**Results for crystals of space group P-6m2 that contain nitrogen: effective hole mass and band gap**

For 7 crystals of space group P-6m2 that contain nitrogen, the effective hole mass and band gap were computed at the PBEsol level in Quantum ESPRESSO and are listed here.

| crystal | hole mass (mₑ) | band gap (eV) |
|---|---|---|
| Sc5AlN6 | 0.36 | 0.70 |
| Y4ScInN6 | 0.25 | 0.88 |
| Sc5GaN6 | 0.31 | 0.93 |
| Y5GaN6 | 0.31 | 0.98 |
| Sc5Al3N8 | 0.39 | 1.24 |
| ScAlN2 | 0.38 | 1.68 |
| GaAlN2 | 0.45 | 1.89 |

Of the crystals in the table, GaAlN2 had the largest effective hole mass (0.45 mₑ) and Y4ScInN6 the smallest effective hole mass (0.25 mₑ). Crystals with a larger effective hole mass mostly had a larger band gap as well, though not in every case. Comparing Sc5AlN6 with Sc5GaN6 gave an exception. Sc5AlN6 had a larger effective hole mass, 0.36 mₑ against 0.31 mₑ, and still a band gap that was smaller, 0.70 eV against 0.93 eV. We split the table into the 4 crystals that contain aluminium and the rest. Their mean effective hole masses were 0.40 mₑ and 0.29 mₑ.